## Computed ionisation energy, band gap and electron affinity, films that contain germanium

The table below lists the ionisation energy, band gap and electron affinity of 6 films that contain germanium, which I calculated with SCAN in GPAW. I did not relax the structures with the method used for these numbers. They were relaxed with PBEsol first.

```
crystal        crystal structure                               film  ionisation energy (eV)  band gap (eV)  electron affinity (eV)
SiGeO4(100)              P-42_1m                              8.6 Å                   8.867            3.6                   5.296
Ge4Br(111)                     –  13 Å, H-capped, Br at the surface                   5.647            0.4                   5.275
Si3Ge4C(010)                  Cm                              3.8 Å                   5.143            0.6                   4.536
GeTe(11-20)                  R3m                             12.5 Å                   4.751            0.6                   4.176
LiGaGe(11-20)             P6_3mc                              4.2 Å                   3.708            0.2                   3.509
Si2Ge(11-20)               P-3m1                    3.9 Å, H-capped                   5.239            2.3                   2.903
```

- As a rule in this table, a higher ionisation energy goes together with a larger electron affinity.
- An exception is Si2Ge(11-20): its ionisation energy is higher than that of GeTe(11-20) (5.239 eV against 4.751 eV), yet its electron affinity is smaller (2.903 eV against 4.176 eV).
- Si3Ge4C(010) and Si2Ge(11-20) have nearly the same ionisation energy (5.143 eV and 5.239 eV) but clearly different electron affinities: 4.536 eV and 2.903 eV.